## Crystals that contain aluminium: volume per atom and basal-plane lattice thermal conductivity at 300 K

For 7 crystals that contain aluminium, the volume per atom and basal-plane lattice thermal conductivity at 300 K were calculated with PET-OMAD-S using UPET, and the results are given below. The mean atomic mass required no calculation. It was determined from the formula of each crystal.

```
crystal     structure  mean atomic mass (u)  volume per atom (Å³)  basal-plane lattice thermal conductivity at 300 K (W/(m K))
ScAlN2          P-4m2                    25                  12.3                                                       109.22
Sc3AlN4          R-3m                    27                  10.4                                                        20.73
AlCuO2       P6_3/mmc                    31                   9.9                                                        46.28
ScAl2Ga3N6      P-4m2                    33                  11.5                                                        84.28
GaAlP2          I-42d                    40                  20.3                                                        39.71
AlGa4P5         I-4m2                    46                  20.2                                                        48.52
AlIn4Sb5          R3m                   110                  33.5                                                         9.95
```

The largest volume per atom was found for AlIn4Sb5, at 33.5 Å³. The smallest volume per atom belonged to AlCuO2, at 9.9 Å³. Crystals with a higher mean atomic mass mostly had a larger volume per atom as well. One exception was AlCuO2: its mean atomic mass was higher than that of ScAlN2 (31 u against 25 u), yet its volume per atom was smaller (9.9 Å³ against 12.3 Å³). The 3 crystals that contain scandium had a mean volume per atom of 11.4 Å³, the others one of 21.0 Å³.